For 15 crystals that contain cadmium, I calculated the formation energy, volume per atom and density with PBEsol in the unnamed code, and the results are in the table below. As for the mean atomic mass, that is taken from the formula rather than calculated.

```
crystal           mean atomic mass (u)  formation energy (eV/atom)  volume per atom (Å³)  density (g/cm³)
ZnCdTeSe (Cm)                       96                       -0.46                  27.9             5.71
Zn2Cd3Sn3O8 (C2)                    60                       -1.14                  14.9             6.65
HgCdTe2 (Pmc2_1)                   142                       -0.25                  34.4             6.86
CdNi2O4 (spinel)                    42                       -0.88                  10.7             6.50
SrCdO2 (P4/mmm)                     58                       -1.90                  14.8             6.50
SrCdOsO4 (I4mm)                     65                       -1.46                  13.2             8.19
Cd2AgAu (Pmm2)                     132                       -0.14                  18.2            12.11
ZnCd5Te6 (P31m)                    116                       -0.38                  33.0             5.84
Mg2ZnCdTe4 (Pm)                     92                       -0.59                  32.1             4.76
ZnCdHg4Te6 (Cm)                    145                       -0.22                  33.2             7.27
CdPb3Te4 (R-3m)                    156                       -0.34                  31.7             8.15
Ti2ZnCdO6 (R3)                      37                       -2.39                  10.9             5.62
ZnCd5O6 (Cm)                        60                       -1.07                  14.5             6.91
Cd3Se2S (C2/m)                      88                       -0.50                  21.5             6.79
CaCd2 (P6/mmm)                      88                       -0.34                  24.9             5.90
```

Looking at formation energy, Cd2AgAu comes out highest at -0.14 eV/atom and Ti2ZnCdO6 lowest at -2.39 eV/atom. There is a tendency for a higher formation energy to come with a higher mean atomic mass. CdNi2O4 doesn't follow this. Its formation energy is higher than that of SrCdOsO4 (-0.88 eV/atom against -1.46 eV/atom), yet its mean atomic mass, 42 u, is lower than the 65 u of SrCdOsO4. A mean formation energy of -1.47 eV/atom holds for the 6 crystals that contain oxygen, compared with -0.36 eV/atom for the others.